### Density, volume per atom and band gap for a set of crystals of two elements

r2SCAN+SOC calculations in the unnamed code give the density, volume per atom and band gap of the 7 crystals of two elements listed here.

<table>
<tr><th>crystal</th><th>structure</th><th>density (g/cm³)</th><th>volume per atom (Å³)</th><th>band gap (eV)</th></tr>
<tr><td>ZrS2</td><td>CdI2 type</td><td>3.62</td><td>23.76</td><td>1.36</td></tr>
<tr><td>GaP</td><td>zinc blende</td><td>4.13</td><td>20.24</td><td>1.88</td></tr>
<tr><td>ZrO2</td><td>C2/m</td><td>4.59</td><td>14.86</td><td>4.96</td></tr>
<tr><td>GaSe</td><td>R3m</td><td>4.60</td><td>26.84</td><td>1.80</td></tr>
<tr><td>InP</td><td>wurtzite</td><td>4.71</td><td>25.73</td><td>1.08</td></tr>
<tr><td>TaN</td><td>P-62m</td><td>14.27</td><td>11.34</td><td>0.00</td></tr>
<tr><td>W2B</td><td>I4/mcm</td><td>17.09</td><td>12.26</td><td>0.00</td></tr>
</table>

Similar density does not mean similar band gap: ZrO2 and GaSe have 4.59 g/cm³ and 4.60 g/cm³, but 4.96 eV and 1.80 eV. As a rule, where the density is higher, the band gap is smaller. One exception is ZrO2. Its density is higher than that of ZrS2, 4.59 g/cm³ against 3.62 g/cm³, but its band gap is larger, 4.96 eV against 1.36 eV.